### Table: mean nearest-neighbour distance and band gap for crystals of space group Cmc2_1

The table below lists the mean nearest-neighbour distance and band gap of 11 crystals of space group Cmc2_1, all calculated with r2SCAN in the unnamed plane-wave code.

| crystal | mean nearest-neighbour distance (Å) | band gap (eV) |
|---|---|---|
| TaAlO4 | 1.83 | 3.85 |
| Zn2PN3 | 1.76 | 3.12 |
| Ti2SN2 | 1.98 | 1.57 |
| Sc2GaN3 | 2.00 | 1.42 |
| Ga3As2P | 2.39 | 1.29 |
| Sr2MgSb2 | 3.05 | 1.27 |
| Ag2SiSe3 | 2.38 | 0.96 |
| ZrGeTe4 | 2.74 | 0.59 |
| SiGe3Sn2 | 2.48 | 0.17 |
| VMo2N3 | 2.10 | 0.00 |
| ZrTi3Si4 | 2.49 | 0.00 |

The largest mean nearest-neighbour distance belongs to Sr2MgSb2, with 3.05 Å, and the smallest mean nearest-neighbour distance to Zn2PN3, with 1.76 Å. There is a rough trend in the table: a larger mean nearest-neighbour distance mostly comes with a smaller band gap. Take Sr2MgSb2 (mean nearest-neighbour distance 3.05 Å, band gap 1.27 eV) and VMo2N3 (mean nearest-neighbour distance 2.10 Å, band gap 0.00 eV). The first has the larger mean nearest-neighbour distance, but its band gap is larger, which goes against the trend.